## Table of maximum gap near the Fermi level and distance to the site's neighbours for point defects in crystals that contain carbon

PBEsol calculations in GPAW 26.7.0 gave the maximum gap near the Fermi level and distance to the site's neighbours listed here for 13 point defects in crystals that contain carbon.

\begin{tabular}{lrrrr}
\hline
crystal & crystal structure & defect & max. gap near the Fermi level (eV) & mean distance to neighbours (Å) \\
\hline
SnC & zinc blende & Ga-doped, cell of 32 atoms & 0.88 & 2.09 \\
Na2PdC2 & P-3m1 & 16.7\% B, −1.2\% biaxial strain in the (0001) plane & 0.54 & 1.41 \\
SiSnC2 & P3m1 & Sb-doped, cell of 36 atoms & 0.79 & 2.08 \\
TiSiC2 & P3m1 & 11.1\% Bi & 0.82 & 2.20 \\
TiC & zinc blende & N-doped, cell of 32 atoms & 0.27 & 2.00 \\
C & diamond & F-doped, cell of 32 atoms & 1.32 & 1.86 \\
K2PtC2 & P-3m1 & 25\% B & 0.59 & 1.42 \\
AlInTeC & R3m & 25\% As & 0.53 & 2.44 \\
Si5SnC6 & Cm & Al-doped, cell of 24 atoms & 1.85 & 2.00 \\
VGaC2 & R3m & Ti-doped, cell of 28 atoms & 0.65 & 2.04 \\
SiC & P6\_3mc & In-doped, cell of 48 atoms & 1.42 & 2.12 \\
SiGe3C4 & Cm & 16.7\% Sb & 2.01 & 2.12 \\
GeC & P3m1 & Ga-doped, cell of 30 atoms & 1.66 & 2.04 \\
\hline
\end{tabular}

In this set, distance to the site's neighbours and maximum gap near the Fermi level appeared unrelated. The largest distance to the site's neighbours was found for AlInTeC with 25% As, at 2.44 Å. The smallest distance to the site's neighbours was that of Na2PdC2 with 16.7% B, at 1.41 Å.